Calculated density of states near the Fermi level and elastic constant C12 for crystals that contain nickel

This table holds calculated values of density of states near the Fermi level and elastic constant C12 for 9 crystals that contain nickel. The calculations used PBEsol and were run in the unnamed code.

| crystal | DOS within 0.2 eV of the Fermi level (states/eV per atom) | C12 (GPa) |
|---|---|---|
| Ni2Ir7 (P-31m) | 1.2 | 233 |
| HfNiSi4 (R-3m) | 0.3 | 110 |
| NiCu2Ag (P4/mmm) | 0.5 | 136 |
| NiAgIr2 (P4/mmm) | 1.4 | 225 |
| V2Ni (antifluorite) | 1.8 | 161 |
| In6Ni (P4/mmm) | 0.5 | 46 |
| Ni2Cu7 (P-31m) | 0.5 | 137 |
| Fe4Co3Ni (Im-3m) | 1.1 | 209 |
| NiIrSn4 (P4/mmm) | 0.3 | 95 |

The elastic constant C12 is highest for Ni2Ir7 at 233 GPa and lowest for In6Ni at 46 GPa. Crystals with a higher density of states near the Fermi level mostly have a higher elastic constant C12 as well. Compare V2Ni and Ni2Ir7: the density of states near the Fermi level is 1.8 states/eV per atom for V2Ni and 1.2 states/eV per atom for Ni2Ir7, while the elastic constant C12 is 161 GPa and 233 GPa. Against the tendency, the elastic constant C12 of V2Ni is lower.